Calculations with PBE in the unnamed plane-wave code were carried out for 11 crystals that contain magnesium, and the resulting volume per atom and density are tabulated below. The mean atomic mass is included for reference. It is fixed by the formula and does not come from the calculations.

```
crystal	structure	mean atomic mass (u)	volume per atom (Å³)	density (g/cm³)
Mg3CdS2	P6/mmm	42	38.18	1.8
Mg3Te2	P6/mmm	66	36.11	3.0
Sr2MgAl3	P6/mmm	47	30.58	2.5
MgCdSeS2	Immm	56	29.31	3.2
Mg2Sn	Fm-3m	56	26.39	3.5
MgGaTl2C6N6	Fm-3m	41	20.84	3.3
Mg3Si	I4/mmm	25	20.27	2.1
Mg5O	I4/mmm	23	19.45	2.0
Mg2Si3	C2/m	27	19.33	2.3
MgSi4N2	Immm	24	15.09	2.6
MgO	rock salt	20	9.63	3.5
```

The density and the mean atomic mass appear to vary independently of each other in this set.